This table covers 16 films that contain oxygen. The surface energy and mean nearest-neighbour distance shown for each were calculated with CHGNet 0.3.0+D3(BJ), with the chgnet package as the code.

```
crystal        crystal structure    film  surface energy (J/m²)  mean nearest-neighbour distance (Å)
SrTiO3(100)               I4/mcm   5.5 Å                    1.1                                 1.97
SiGeO4(001)              P-42_1m  11.2 Å                    2.1                                 1.80
Cd2SnO4(010)                Pbam  10.0 Å                    0.9                                 2.13
ZrHfO4(010)               P2_1/m   3.6 Å                    1.0                                 2.01
HfO2(010)                 Pca2_1   5.0 Å                    1.7                                 2.00
ScInO3(100)                 C2/m   5.8 Å                    1.0                                 2.11
MgZnO2(11-20)               R-3m   7.6 Å                    2.0                                 2.04
LuTiClO3(100)               C2/m   4.8 Å                    0.9                                 2.04
In2O3(0001)                 R-3c   9.8 Å                    1.1                                 2.09
LiNbO3(0001)                 R-3   4.7 Å                    0.5                                 1.90
CdSe2O5(001)                C2/c  10.4 Å                    0.3                                 1.78
TaNbO5(010)               P2_1/m   7.7 Å                    0.7                                 1.88
HfGeO4(100)                 Cmmm  13.1 Å                    1.0                                 1.91
Sr2NiWO6(100)               I4/m  11.2 Å                    1.4                                 2.02
Ga2O3(0001)                 R-3c   6.7 Å                    0.9                                 1.88
GeSnO4(010)                 Cmmm  13.1 Å                    1.2                                 1.94
```

In this table there is no clear relation between the mean nearest-neighbour distance and the surface energy. For the mean nearest-neighbour distance, the range runs from 1.78 Å for CdSe2O5(001) up to 2.13 Å for Cd2SnO4(010).